## The density and mean nearest-neighbour distance of crystals of space group P3m1 that contain nitrogen

Using PBE in the unnamed code, we calculated the density and mean nearest-neighbour distance of 11 crystals of space group P3m1 that contain nitrogen, and the results are collected in the table below. The mean atomic mass needs no calculation of this kind, as it follows from the formula alone.

```json
[
  {"crystal": "InBPN", "mean atomic mass (u)": 43, "density (g/cm³)": 5.02, "mean nearest-neighbour distance (Å)": 1.828},
  {"crystal": "Sc2Al3BN6", "mean atomic mass (u)": 22, "density (g/cm³)": 3.28, "mean nearest-neighbour distance (Å)": 1.860},
  {"crystal": "ScAl3In2N6", "mean atomic mass (u)": 37, "density (g/cm³)": 4.67, "mean nearest-neighbour distance (Å)": 1.987},
  {"crystal": "InAlN2", "mean atomic mass (u)": 42, "density (g/cm³)": 5.31, "mean nearest-neighbour distance (Å)": 1.992},
  {"crystal": "ZnSnN2", "mean atomic mass (u)": 53, "density (g/cm³)": 6.27, "mean nearest-neighbour distance (Å)": 2.064},
  {"crystal": "GaIn2N3", "mean atomic mass (u)": 57, "density (g/cm³)": 6.46, "mean nearest-neighbour distance (Å)": 2.070},
  {"crystal": "TaW3CN3", "mean atomic mass (u)": 98, "density (g/cm³)": 15.55, "mean nearest-neighbour distance (Å)": 2.179},
  {"crystal": "NbMoN2", "mean atomic mass (u)": 54, "density (g/cm³)": 8.58, "mean nearest-neighbour distance (Å)": 2.186},
  {"crystal": "NbW2CN2", "mean atomic mass (u)": 83, "density (g/cm³)": 13.03, "mean nearest-neighbour distance (Å)": 2.187},
  {"crystal": "ZrTaNbN3", "mean atomic mass (u)": 68, "density (g/cm³)": 10.06, "mean nearest-neighbour distance (Å)": 2.215},
  {"crystal": "ZrWN2", "mean atomic mass (u)": 76, "density (g/cm³)": 11.23, "mean nearest-neighbour distance (Å)": 2.225}
]
```

- No crystal in the table has a density above that of TaW3CN3, which comes to 15.55 g/cm³, and none falls below that of Sc2Al3BN6, at 3.28 g/cm³.
- On the whole, crystals with a higher density also have a higher mean atomic mass, though the rule is not strict.
- One pair that breaks the pattern is InAlN2 and InBPN. Although InAlN2 has a higher density (5.31 g/cm³, compared with 5.02 g/cm³ for InBPN), its mean atomic mass is lower (42 u, compared with 43 u).
- Because density is the mean atomic mass divided by the volume per atom, a looser packing can cancel out heavier atoms. That is what happens with InBPN: its volume per atom is 14.1 Å³, against 13.3 Å³ for InAlN2, so it is the less dense crystal.